The distance to the site's neighbours, density of states near the Fermi level and change in volume per atom of point defects in crystals that contain antimony

Each of the 10 point defects in crystals that contain antimony in this table comes with its distance to the site's neighbours, density of states near the Fermi level and change in volume per atom, as calculated with PBEsol in VASP.

| crystal | crystal structure | defect | mean distance to neighbours (Å) | DOS within 0.4 eV of the Fermi level (states/eV per atom) | change in volume (%) |
|---|---|---|---|---|---|
| Ga2In2Sb3P | R3m | 12.5% Pb | 2.852 | 0.2 | 2.118 |
| Ga2InSb2As | P3m1 | Se-doped, cell of 24 atoms | 2.703 | 0.1 | 1.486 |
| WMoSb2P2 | Cm | 25% Te | 2.712 | 0.4 | 0.602 |
| In3Au2Sb | R3m | Ag-doped, cell of 24 atoms | 2.876 | 0.4 | 0.140 |
| ScGaSb2 | R-3m | 25% Zn | 2.823 | 0.7 | -1.009 |
| SnSb2Te2Se2 | R-3m | Ge-doped, cell of 28 atoms | 2.825 | 0.4 | -1.137 |
| NaZnSb | P4/nmm | Cu-doped, cell of 24 atoms | 2.710 | 0.2 | -1.527 |
| InFe2Sb | P-6m2 | 11.1% P | 2.446 | 0.9 | -1.604 |
| AuSb2 | Pa-3 | Si-doped, cell of 24 atoms | 2.584 | 0.4 | -2.061 |
| Ga2SbAs | R3m | P-doped, cell of 32 atoms | 2.397 | 0.0 | -2.286 |

Of all the crystals here, Ag-doped In3Au2Sb has the largest distance to the site's neighbours (2.876 Å) and P-doped Ga2SbAs the smallest (2.397 Å). The distance to the site's neighbours generally follows the change in volume per atom. Crystals with a larger change in volume per atom mostly show a larger distance to the site's neighbours, even if not all of them do. The trend does not hold for Se-doped Ga2InSb2As and Ge-doped SnSb2Te2Se2. With 1.486 % against -1.137 %, Se-doped Ga2InSb2As is the one whose change in volume per atom is larger, but its distance to the site's neighbours is smaller (2.703 Å against 2.825 Å).